# Crystals that contain silver and their density and volume per atom

For this table we took 17 crystals that contain silver and ran PBEsol calculations in VASP to get their density and volume per atom. We did not compute the mean atomic mass. We just read it off the chemical formula.

| crystal | density (g/cm³) | volume per atom (Å³) | mean atomic mass (u) |
|---|---|---|---|
| Ag6Au5Sn3 (P3m1) | 12.693 | 18.6 | 142.01 |
| Ag3Sn4 (Amm2) | 8.529 | 22.2 | 114.06 |
| Cd3Ag2Sn (C2/m) | 9.284 | 20.0 | 111.95 |
| GaCuAgPt (Pmmm) | 12.646 | 14.3 | 109.05 |
| CdCuAgGeTe4 (I-4) | 6.089 | 29.5 | 108.36 |
| In4NiAg (I422) | 8.754 | 19.8 | 104.31 |
| Na2AgBiSb2 (P-4m2) | 5.911 | 28.4 | 101.06 |
| Ni2AgSn (Heusler) | 10.129 | 14.1 | 85.99 |
| AlAgSiTe2Se2 (C2) | 5.101 | 26.8 | 82.30 |
| NiAgPBr (R3m) | 6.490 | 17.7 | 69.36 |
| LaAg2PS4 (C2/m) | 5.558 | 19.2 | 64.23 |
| InAg5AsO6 (P312) | 8.002 | 13.2 | 63.47 |
| Ti4CuAg (P4/mmm) | 6.398 | 15.7 | 60.48 |
| AgGaS2 (Amm2) | 5.302 | 18.9 | 60.43 |
| YAg2PS4 (C2/m) | 5.237 | 18.4 | 57.98 |
| BeAg2SiS4 (I-4) | 4.264 | 18.6 | 47.63 |
| InAgGe2O6 (R-3) | 5.633 | 13.7 | 46.39 |

The highest density in the table belonged to Ag6Au5Sn3 (12.693 g/cm³), and the lowest density belonged to BeAg2SiS4 (4.264 g/cm³). Crystals whose density was higher usually had a mean atomic mass that was higher as well, with some exceptions.

One exception was InAg5AsO6 against Na2AgBiSb2. InAg5AsO6 had the higher density (8.002 g/cm³ against 5.911 g/cm³), yet its mean atomic mass was lower, 63.47 u against 101.06 u. We found that Na2AgBiSb2 was less dense than InAg5AsO6 even though its atoms were heavier. The reason was that they took up more room: 28.4 Å³ per atom against 13.2 Å³. The 4 crystals that contain tin had a mean density of 10.159 g/cm³, compared with 6.568 g/cm³ for the others.

We should keep in mind that calculations of this kind do not settle whether all of these crystals can be made. Some are known only on paper.